Listed in the table are the band gap, electron affinity and surface energy of 9 films with (010) faces, computed with LDA using the CP2K 2026.2 code.

| crystal | crystal structure | film | band gap (eV) | electron affinity (eV) | surface energy (J/m²) |
|---|---|---|---|---|---|
| GeSnS2(010) | Cm | 3.9 Å | 1.03 | 3.95 | 0.3 |
| SnPb4Se5(010) | R-3m | 4.3 Å | 1.21 | 3.66 | 0.3 |
| Ge2TeS(010) | Cm | 10.0 Å | 0.64 | 4.23 | 0.5 |
| SnS(010) | Pnma | 8.1 Å | 0.90 | 4.31 | 0.6 |
| AlGa2As3(010) | Imm2 | 18.1 Å | 0.81 | 4.32 | 0.8 |
| V2O5(010) | Pmmn | 5.8 Å | 1.00 | 5.56 | 0.9 |
| TiO2(010) | Pbca | 13.9 Å | 2.27 | 5.78 | 1.3 |
| SnSiO4(010) | Cmmm | 9.7 Å | 1.51 | 5.94 | 1.6 |
| Ge2SnN4(010) | P2_1/m | 4.8 Å | 0.21 | 5.99 | 2.2 |

In this table the band gap and the electron affinity show no clear relation to each other. At one end of the range is TiO2(010), whose band gap is largest in the table at 2.27 eV, and at the other end is Ge2SnN4(010), whose band gap is smallest, at 0.21 eV.